Table 1 gives calculated values of mean nearest-neighbour distance, minimum direct gap and formation energy for 9 crystals of two elements. The calculations used SCAN+rVV10 and were run in VASP 6.6.1. The column of mean atomic masses is derived from the formulas, not from the calculations.

| crystal | structure | mean nearest-neighbour distance (Å) | minimum direct gap (eV) | mean atomic mass (u) | formation energy (eV/atom) |
|---|---|---|---|---|---|
| SiO2 | P6_222 | 1.605 | 6.349 | 20.03 | -3.098 |
| SiF3 | Fm-3m | 1.755 | 4.737 | 21.27 | -2.742 |
| CdSe | NiAs type | 2.843 | 0.475 | 95.69 | -0.550 |
| LaN | P6_3/mmc | 2.469 | 0.575 | 76.46 | -1.596 |
| PtO2 | CdI2 type | 2.025 | 2.390 | 75.69 | -0.724 |
| HfO2 | Pca2_1 | 2.040 | 5.128 | 70.16 | -3.950 |
| CdSe | zinc blende | 2.642 | 0.916 | 95.69 | -0.667 |
| SiO2 | C222_1 | 1.605 | 6.226 | 20.03 | -3.094 |
| CdSe | wurtzite | 2.640 | 0.975 | 95.69 | -0.666 |

The data show a tendency for the mean atomic mass and the mean nearest-neighbour distance to move together. A crystal with a higher mean atomic mass mostly has a larger mean nearest-neighbour distance. One exception concerns PtO2 and HfO2. Of the two, PtO2 has the higher mean atomic mass, at 75.69 u compared with 70.16 u. Its mean nearest-neighbour distance of 2.025 Å is nevertheless smaller than the 2.040 Å found for HfO2.